Lattice parameter b and Young's modulus of crystals of space group P2/m that contain nitrogen

For 12 crystals of space group P2/m that contain nitrogen we calculated the lattice parameter b and Young's modulus with SevenNet-0, using SevenNet. The results are collected in the table below.

| crystal | b (Å) | Young's modulus (GPa) |
|---|---|---|
| Zr2HfN3 | 3.2426 | 262.94 |
| ZrHf2NbN4 | 3.1911 | 237.68 |
| ZrHfNb2N4 | 3.1863 | 181.63 |
| YScAl2N4 | 3.1218 | 226.63 |
| HfTiTa2N4 | 3.0868 | 234.34 |
| Sc2AlGaN4 | 3.0685 | 312.18 |
| ScAl2InN4 | 3.0682 | 274.32 |
| HfMo3N4 | 2.9029 | 337.76 |
| ZrW2MoN4 | 2.8868 | 315.94 |
| MnMo3N4 | 2.8706 | 298.08 |
| WMo7N8 | 2.8682 | 359.98 |
| CrMo3N4 | 2.8372 | 350.62 |

Crystals with a higher Young's modulus generally have a smaller lattice parameter b. The comparison of Zr2HfN3 with YScAl2N4 runs counter to this trend. Although Zr2HfN3 has the higher Young's modulus of the two (262.94 GPa against 226.63 GPa), its lattice parameter b is larger (3.2426 Å against 3.1218 Å). The same holds for HfMo3N4 relative to MnMo3N4. Although the Young's modulus of HfMo3N4 (337.76 GPa) is higher than that of MnMo3N4 (298.08 GPa), the lattice parameter b of HfMo3N4 (2.9029 Å) is larger than that of MnMo3N4 (2.8706 Å). The mean lattice parameter b is 2.8731 Å for the 5 crystals that contain molybdenum and 3.1379 Å for those that do not.